### A table of elastic constant C13, effective hole mass and Poisson's ratio for crystals of space group R3m that contain selenium

Listed in the table are the elastic constant C13, effective hole mass and Poisson's ratio of 14 crystals of space group R3m that contain selenium, computed with PBEsol using the VASP 6.6.1 code. The mean atomic mass was not obtained from the calculations but simply worked out from each formula.

```
crystal     C13 (GPa)  hole mass (mₑ)  Poisson's ratio  mean atomic mass (u)
PtSn3SeS7       21.69           0.860             0.23                  71.2
Be3CdSe3S       47.23           0.463             0.29                  51.1
Mg2Zn3SeS4      43.33           0.416             0.34                  45.2
NbAg3Te3Se      18.53           0.404             0.28                 109.8
NbCu3Te3Se      20.92           0.361             0.24                  93.2
Zn3CdSeS3       44.28           0.335             0.33                  60.5
NbAu3Te3Se      21.92           0.267             0.27                 143.2
Zn3CdSe2S2      43.14           0.263             0.33                  66.3
MgZnTeSe        30.44           0.248             0.33                  74.1
ZnAlAsSe        37.77           0.234             0.28                  61.6
MgZnCd2Se4      36.71           0.230             0.35                  78.8
ZnCdTeSe        33.69           0.156             0.34                  96.1
Cd5Se4S         38.61           0.154             0.37                  91.0
Cd5Te4Se        32.16           0.122             0.36                 115.1
```

If you sort the table by Poisson's ratio, you will find that a higher Poisson's ratio generally means a smaller effective hole mass. Look at Mg2Zn3SeS4 and ZnAlAsSe to see that the rule is not strict: Mg2Zn3SeS4 has a higher Poisson's ratio (0.34 against 0.28), but a larger effective hole mass (0.416 mₑ against 0.234 mₑ). For NbCu3Te3Se 0.24, NbAg3Te3Se 0.28, NbAu3Te3Se 0.27, where one element is replaced by the next one down the same group, the Poisson's ratio changes direction along the way. Averaged over the 3 crystals that contain niobium, the Poisson's ratio is 0.26. For the remaining crystals the average is 0.32. Cd5Se4S stands out with the highest Poisson's ratio in the table (0.37), while the lowest Poisson's ratio belongs to PtSn3SeS7 (0.23).